**Table: maximum atomic spin moment, volume per atom and formation energy for crystals of space group I4_1/amd**

We calculate maximum atomic spin moment, volume per atom and formation energy for 11 crystals of space group I4_1/amd with PBE, using VASP 6.6.1, and list them below. The atomic mass column needs no calculation. Each value derives from the formula.

<table>
<tr><th>crystal</th><th>mean atomic mass (u)</th><th>max. spin moment of an atom (μB)</th><th>volume per atom (Å³)</th><th>formation energy (eV/atom)</th></tr>
<tr><td>MnZnO2</td><td>38.1</td><td>4.45</td><td>10.74</td><td>−1.272</td></tr>
<tr><td>Mn2AlO4</td><td>28.7</td><td>4.00</td><td>10.62</td><td>−2.013</td></tr>
<tr><td>MgFe2O4</td><td>28.6</td><td>3.82</td><td>10.98</td><td>−1.620</td></tr>
<tr><td>HfMnCuP</td><td>82.0</td><td>2.72</td><td>14.17</td><td>−0.576</td></tr>
<tr><td>BaFe9Ge2</td><td>65.4</td><td>2.37</td><td>14.35</td><td>0.095</td></tr>
<tr><td>NbCo2P</td><td>60.4</td><td>1.04</td><td>12.49</td><td>−0.579</td></tr>
<tr><td>Cu2SiO4</td><td>31.3</td><td>0.59</td><td>11.55</td><td>−1.416</td></tr>
<tr><td>LaNi9Si2</td><td>60.3</td><td>0.00</td><td>12.56</td><td>−0.465</td></tr>
<tr><td>CaNi2Ag</td><td>66.3</td><td>0.00</td><td>18.11</td><td>−0.024</td></tr>
<tr><td>TaCo2P</td><td>82.4</td><td>0.00</td><td>12.26</td><td>−0.533</td></tr>
<tr><td>NiIr2Sn2</td><td>136.1</td><td>0.00</td><td>17.56</td><td>0.081</td></tr>
</table>

Sorting by maximum atomic spin moment roughly reverses the order by volume per atom: the larger the maximum atomic spin moment, the smaller the volume per atom, on the whole. Not every pair follows the rule. The maximum atomic spin moment of BaFe9Ge2 is larger than that of TaCo2P, 2.37 μB against 0.00 μB, yet its volume per atom, 14.35 Å³, is larger than that of TaCo2P, 12.26 Å³. Compare also HfMnCuP with Cu2SiO4: the larger maximum atomic spin moment belongs to HfMnCuP at 2.72 μB, against 0.59 μB for Cu2SiO4, yet HfMnCuP has the larger volume per atom, 14.17 Å³ against 11.55 Å³. Crystals that contain manganese (3 in the table) average 3.72 μB in maximum atomic spin moment, against 0.98 μB for the others.